Elastic constant C12 and elastic constant C11 for a set of crystals of three elements

The elastic constant C12 and elastic constant C11 given below were computed for 10 crystals of three elements at the PBEsol level, with the unnamed plane-wave code used for all runs.

| crystal | structure | C12 (GPa) | C11 (GPa) |
|---|---|---|---|
| W3Mo2C5 | P-6m2 | 225.7 | 715.07 |
| Al2NiPt | Heusler | 178.1 | 206.19 |
| TaV3C4 | Pm-3m | 128.4 | 720.72 |
| Cu2SeS | P-6m2 | 104.4 | 146.21 |
| Cr2CdS4 | spinel | 77.7 | 121.68 |
| BaNbSb2 | I4/mmm | 65.2 | 93.51 |
| HgAsSe2 | R-3m | 57.7 | 93.20 |
| CaLiGa | P-6m2 | 26.9 | 61.01 |
| LiMgAs | P4/nmm | 26.8 | 111.04 |
| Sr3SeS2 | P-3m1 | 25.8 | 91.40 |

On the whole, elastic constant C11 increases along with elastic constant C12: where the elastic constant C12 is higher, the elastic constant C11 is usually higher too. A counterexample is given by HgAsSe2 and LiMgAs. Although HgAsSe2 has the higher elastic constant C12 (57.7 GPa against 26.8 GPa), a lower elastic constant C11 is obtained for it (93.20 GPa against 111.04 GPa).